This entry records mean nearest-neighbour distance, band gap and formation energy of 11 crystals that contain magnesium. The values were calculated with r2SCAN, using the unnamed code. Mean atomic masses were taken from the formulas and were not a result of the calculations.

```
crystal,structure,mean atomic mass (u),mean nearest-neighbour distance (Å),band gap (eV),formation energy (eV/atom)
Lu3MgO,Pm-3m,113,2.5358,0.000,-1.23
MgZr2O5,Cmcm,36,2.0265,4.918,-3.50
Mg2ZrTi3O10,Cm,28,1.9156,3.396,-3.32
Li2MgSiSe3S,Cm,42,2.3080,2.957,-1.18
MgCd3Se2S2,P3m1,73,2.5497,1.405,-0.99
Mg2SnS3,Immm,44,2.6238,1.272,-1.18
SrMgO2,Pnma,36,2.1236,4.383,-2.87
MgGa2As2,Cmmm,63,2.5963,0.000,0.15
MgCo2O4,Pmmn,29,1.9088,1.454,-1.77
MgScAu2,Heusler,116,2.8795,0.000,-0.79
Mg5Al3,Amm2,25,2.9790,0.000,0.02
```

The mean nearest-neighbour distance ranged from 1.9088 Å for MgCo2O4 to 2.9790 Å for Mg5Al3. A tendency showed between formation energy and mean nearest-neighbour distance: the two mostly rose together. MgGa2As2 and MgScAu2 did not fit the tendency. MgGa2As2 had the higher formation energy, 0.15 eV/atom against −0.79 eV/atom, and still the smaller mean nearest-neighbour distance, 2.5963 Å against 2.8795 Å.